**Calculated density, mean nearest-neighbour distance and formation energy of crystals that contain lanthanum**

These are calculated values, not measured ones: density, mean nearest-neighbour distance and formation energy for 13 crystals that contain lanthanum, computed with PBE using Quantum ESPRESSO. The calculations do not produce the mean atomic mass. It is taken from the formula.

| crystal | structure | density (g/cm³) | mean atomic mass (u) | mean nearest-neighbour distance (Å) | formation energy (eV/atom) |
|---|---|---|---|---|---|
| LaGa6 | Pm-3m | 4.45 | 80 | 2.59 | 0.2459 |
| LaMg3 | Fm-3m | 3.32 | 53 | 3.25 | -0.1331 |
| La3ScIn2 | P-3m1 | 6.19 | 115 | 3.30 | -0.3311 |
| LaIr3B2 | P6/mmm | 14.54 | 123 | 2.39 | -0.6236 |
| LaY3N4 | Pm-3m | 6.06 | 58 | 2.51 | -1.5492 |
| KLaCl4 | R-3m | 2.86 | 53 | 2.93 | -2.3072 |
| La4CoPdO8 | C2/m | 6.66 | 61 | 2.15 | -2.4720 |
| Cs2LaTa2O8 | P4/mmm | 6.31 | 69 | 2.31 | -2.5366 |
| La2CoO4 | I4/mmm | 7.04 | 57 | 2.15 | -2.5894 |
| LaTaO4 | P2/c | 7.59 | 64 | 2.01 | -3.2371 |
| La5ScO9 | R3 | 6.00 | 59 | 2.27 | -3.3898 |
| LaLuO3 | I4/mcm | 8.30 | 72 | 2.22 | -3.4358 |
| La3YZr4O14 | R-3m | 5.79 | 50 | 2.16 | -3.5003 |

The extremes of the mean nearest-neighbour distance are La3ScIn2 at 3.30 Å and LaTaO4 at 2.01 Å. There is a tendency for the formation energy to be higher where the mean nearest-neighbour distance is larger. La5ScO9 has a larger mean nearest-neighbour distance than La4CoPdO8 (2.27 Å vs. 2.15 Å), yet the formation energy of La5ScO9 is lower: -3.3898 eV/atom vs. -2.4720 eV/atom. Measured volumes are usually slightly smaller than those from PBE, so the calculated densities are slightly too low.